This memo reports the Debye temperature and elastic constant C11 of 12 crystals of three elements. All values were calculated with PET-OMat-S using UPET.

\begin{tabular}{lrr}
\hline
crystal & elastic Debye temperature (K) & C11 (GPa) \\
\hline
NbMoN2 (P6\_3/mmc) & 770.92 & 572.4 \\
Zr3Mo2N5 (R-3m) & 482.33 & 342.0 \\
CoNi2Cu (P4mm) & 444.92 & 324.5 \\
Co2NiPd (P4/mmm) & 421.71 & 324.4 \\
HfNb2O6 (P4\_2/mnm) & 538.82 & 304.4 \\
Co2Ni3Ru3 (P-4m2) & 454.59 & 285.1 \\
VGaC2 (P6\_3mc) & 462.93 & 244.8 \\
LiIn2Pt (Heusler) & 221.43 & 101.0 \\
Zn4TeS3 (P3m1) & 295.70 & 95.2 \\
Ga4SbAs3 (P-43m) & 294.18 & 87.3 \\
La2ZnAu (P4/mmm) & 169.88 & 81.6 \\
SrLaBi (I4/mmm) & 172.53 & 48.6 \\
\hline
\end{tabular}

In general, crystals with a higher Debye temperature also have a higher elastic constant C11, although the relation is not strict. This does not hold for VGaC2 and Co2NiPd. The Debye temperature is 462.93 K for VGaC2 and 421.71 K for Co2NiPd, whereas the elastic constant C11 is 244.8 GPa for VGaC2 and 324.4 GPa for Co2NiPd, so that the elastic constant C11 of VGaC2 is lower. The comparison of HfNb2O6 with CoNi2Cu also runs counter to the tendency, since HfNb2O6 has a higher Debye temperature than CoNi2Cu, 538.82 K against 444.92 K, but its elastic constant C11 of 304.4 GPa is lower than the 324.5 GPa found for CoNi2Cu. The highest Debye temperature in the table belongs to NbMoN2 (770.92 K). The lowest belongs to La2ZnAu (169.88 K).